For this part of the report we calculated the outward shift of the neighbours and maximum gap near the Fermi level of 10 tin vacancies using rev-vdW-DF2 in VASP 6.6.1, and the results are collected in the table.

| crystal | crystal structure | defect | mean outward shift of neighbours (Å) | max. gap near the Fermi level (eV) |
|---|---|---|---|---|
| BaSnF4 | P4/nmm | Sn vacancy, cell of 23 atoms | 0.136 | 3.458 |
| SnICl | Pnma | Sn vacancy, cell of 23 atoms | 0.045 | 1.407 |
| SnBr2 | Pnma | Sn vacancy, cell of 23 atoms | 0.003 | 1.097 |
| MgSn3O4 | Pmm2 | Sn vacancy (site 1 of 2), cell of 31 atoms | 0.113 | 0.994 |
| SnPbO2 | P4/nmm | Sn vacancy, cell of 31 atoms | 0.285 | 0.830 |
| PtSnS4 | P-3m1 | Sn vacancy, cell of 23 atoms | −0.028 | 0.809 |
| HfSnS4 | P3m1 | Sn vacancy, cell of 23 atoms | −0.259 | 0.647 |
| SnSeS | P6_3mc | Sn vacancy, cell of 23 atoms | −0.037 | 0.471 |
| SnSb2Te4 | R-3m | Sn vacancy, cell of 27 atoms | −0.061 | 0.450 |
| GeSn3Se4S4 | P-3m1 | Sn vacancy (next to 3 S and 3 Se), cell of 35 atoms | −0.239 | 0.284 |

Crystals with a larger outward shift of the neighbours mostly also have a larger maximum gap near the Fermi level. This does not hold for the Sn vacancy in SnPbO2 and the Sn vacancy in SnICl, though: the outward shift of the neighbours of the Sn vacancy in SnPbO2 is larger (0.285 Å compared with 0.045 Å), yet its maximum gap near the Fermi level is smaller than that of the Sn vacancy in SnICl (0.830 eV compared with 1.407 eV). The Sn vacancy in SnSb2Te4 compared with the Sn vacancy in HfSnS4 does not follow the tendency either. With −0.061 Å against −0.259 Å, the Sn vacancy in SnSb2Te4 has the larger outward shift of the neighbours, yet the Sn vacancy in SnSb2Te4 has a maximum gap near the Fermi level of 0.450 eV, which is smaller than the 0.647 eV we got for the Sn vacancy in HfSnS4. The 4 crystals that contain sulfur have a mean maximum gap near the Fermi level of 0.553 eV, compared with 1.373 eV for the others.